The net spin moments per atom given here for 9 crystals of space group P4/mmm were calculated, with WC as the method and FLEUR as the code. The crystal structures were relaxed beforehand with PBE, a different method from the one used for these values. Keep in mind that the mean atomic mass comes from the formula alone, not from the calculations.

| crystal | net moment per atom (μB) | mean atomic mass (u) |
|---|---|---|
| LaV2AgO6 | 0.16 | 44 |
| Fe2Co2N | 1.55 | 49 |
| Al2CoRh | 0.05 | 54 |
| MnCd3O4 | 0.00 | 57 |
| FeCo2Ni | 1.62 | 58 |
| Mn6GaAuC2 | 1.37 | 62 |
| Co2Ni9Pt | 0.81 | 70 |
| Mn2ZnPd | 0.00 | 70 |
| Co2NiIr | 0.99 | 92 |

Splitting the table helps here: 5 crystals contain cobalt, with a mean net spin moment per atom of 1.00 μB, while the other crystals average 0.38 μB. No clear tendency links the net spin moment per atom to the mean atomic mass in this table.